## Crystals that contain silicon and their calculated band gap and effective hole mass

The band gap and effective hole mass given here for 11 crystals that contain silicon were obtained by calculation, with GLLB-SC as the method and GPAW as the code. The structures used here were relaxed beforehand with r2SCAN, a separate method from the one used for the properties. The mean atomic mass listed here is derived from the formula, not computed by the workflow.

\begin{tabular}{lrrrr}
\hline
crystal & structure & mean atomic mass (u) & band gap (eV) & hole mass (mₑ) \\
\hline
Cd2SiGeAs4 & I-4 & 78.2 & 0.56 & 0.08 \\
Si3Ge2Sn & P3m1 & 58.0 & 0.57 & 0.15 \\
SiSe2 & P6\_222 & 62.0 & 2.04 & 0.94 \\
HfSiC2 & P6\_3mc & 57.6 & 2.21 & 0.63 \\
Si5SnC6 & C2 & 27.6 & 2.55 & 0.58 \\
Ti2SiSnO8 & Pmmm & 30.9 & 3.31 & 3.28 \\
SiS2 & P6\_222 & 30.7 & 3.63 & 1.07 \\
TiSi2GeO8 & P-1 & 25.4 & 3.87 & 1.62 \\
SiGe3O8 & P2 & 31.2 & 4.80 & 1.14 \\
Mg2SiGeN4 & Pc & 25.7 & 5.79 & 1.98 \\
ZrSi3O8 & C2/m & 25.3 & 6.10 & 1.72 \\
\hline
\end{tabular}

For most pairs of crystals in the table, the one whose effective hole mass is larger also has the larger band gap. The comparison between Ti2SiSnO8 and SiGe3O8 departs from this pattern, since Ti2SiSnO8 has the larger effective hole mass, 3.28 mₑ against 1.14 mₑ, while its band gap is smaller, 3.31 eV against 4.80 eV. If the crystals that contain oxygen are taken separately, their 4 values of effective hole mass average 1.94 mₑ, whereas the others average 0.78 mₑ. The largest effective hole mass in this set belongs to Ti2SiSnO8 (3.28 mₑ), and the smallest effective hole mass belongs to Cd2SiGeAs4 (0.08 mₑ).